The density, elastic constant C44 and volume per atom of crystals that contain hafnium

Using UPET and the PET-OMat-S+D3(BJ) method, we computed the density, elastic constant C44 and volume per atom for 10 crystals that contain hafnium, and the table gathers them in one place.

| crystal | structure | density (g/cm³) | C44 (GPa) | volume per atom (Å³) |
|---|---|---|---|---|
| Hf2InPt2Sb | I-42d | 12.977 | 75.2 | 21.0 |
| HfPtGe | half-Heusler | 12.921 | 74.6 | 19.1 |
| Hf3Si3N8 | R-3m | 8.097 | 64.2 | 10.7 |
| Zr3HfSe7S | P3m1 | 5.973 | 17.5 | 24.0 |
| ZrHf2Se5S | P3m1 | 6.765 | 16.9 | 23.9 |
| HfSeS | P-3m1 | 7.003 | 15.7 | 22.9 |
| Hf2Se3S | P-3m1 | 7.340 | 15.1 | 23.6 |
| Zr2HfSeS5 | P3m1 | 4.998 | 14.6 | 22.2 |
| ZrHfSnSe6 | P312 | 6.370 | 14.2 | 25.0 |
| Cs4ZrHfBr12 | R-3m | 4.535 | 5.2 | 35.8 |

Of all the crystals in the table, Hf2InPt2Sb has the highest elastic constant C44, at 75.2 GPa, and Cs4ZrHfBr12 has the lowest, at 5.2 GPa. Crystals with a higher density tend to have a higher elastic constant C44 as well. One exception is Hf2Se3S. Its density of 7.340 g/cm³ is higher than the 5.973 g/cm³ of Zr3HfSe7S, but its elastic constant C44, at 15.1 GPa, is lower than that of Zr3HfSe7S, at 17.5 GPa. Of the crystals in the table, 6 contain selenium. Their mean elastic constant C44 is 15.7 GPa, against 54.8 GPa for the others.